### The Young's modulus, volume per atom and longitudinal speed of sound of crystals of four elements

Using UPET at the PET-OMat-S level, we have calculated the Young's modulus, volume per atom and longitudinal speed of sound of 9 crystals of four elements, and the table below sets them side by side. These calculations do not show whether each crystal here can be made, and a few of them exist only on paper.

```
crystal,structure,Young's modulus (GPa),volume per atom (Å³),longitudinal speed of sound (km/s)
GaIn2Sb2P,P3m1,58.4,30.941,3.803
V2MoSnO8,Immm,255.7,11.291,7.896
Cr4GaTlC2,P-6m2,202.8,12.301,5.289
SrLaPd4Ge4,Pmmn,80.7,20.112,4.009
ScV2IN2,P-6m2,183.1,14.194,5.990
BaHfAl2O6,P4/mmm,285.4,10.709,6.862
SrTiCuH6,F-43m,58.4,11.736,5.108
ZrMo2CN2,P3m1,208.5,10.940,6.790
Ga4SbAsP2,Cm,96.4,23.682,4.886
```

We can see a general tendency here: where the longitudinal speed of sound is higher, the Young's modulus is mostly higher as well. SrTiCuH6 is one case that doesn't fit. Its longitudinal speed of sound of 5.108 km/s is higher than the 4.009 km/s of SrLaPd4Ge4. Its Young's modulus of 58.4 GPa is lower than the 80.7 GPa of SrLaPd4Ge4.